## Computed minimum optical phonon frequency, elastic constant C33, Young's modulus and Poisson's ratio of crystals of space group P-62m

For 9 crystals of space group P-62m, the table gives the minimum optical phonon frequency, elastic constant C33, Young's modulus and Poisson's ratio. These values come from calculations with SevenNet-0, carried out in SevenNet.

| crystal | min. optical phonon at Γ (cm⁻¹) | C33 (GPa) | Young's modulus (GPa) | Poisson's ratio |
|---|---|---|---|---|
| Zr6Ga2Pt | 48.04 | 110.6 | 23 | 0.462 |
| ZnNiAg | 73.08 | 155.7 | 51 | 0.426 |
| Ti3Co3Si2Ge | 107.38 | 256.4 | 147 | 0.363 |
| Hf3Co3Si2Ge | 89.43 | 216.4 | 145 | 0.355 |
| ThCs2F6 | 29.48 | 94.7 | 42 | 0.328 |
| Zn2SnF6 | 71.83 | 97.7 | 55 | 0.364 |
| Zr3Co3Si2Ge | 98.54 | 201.9 | 145 | 0.344 |
| V10Si3Sn3 | 56.22 | 194.2 | 130 | 0.350 |
| Zr3Ga2Cu4 | 64.63 | 163.7 | 96 | 0.377 |

Of all the crystals listed, Ti3Co3Si2Ge has the highest minimum optical phonon frequency (107.38 cm⁻¹) and ThCs2F6 the lowest (29.48 cm⁻¹). If we compare the Young's modulus with the minimum optical phonon frequency, we find that the two rise together for the most part. One exception is V10Si3Sn3 compared with ZnNiAg. Although the Young's modulus of V10Si3Sn3 is higher, at 130 GPa against 51 GPa, its minimum optical phonon frequency of 56.22 cm⁻¹ is lower than the 73.08 cm⁻¹ of ZnNiAg.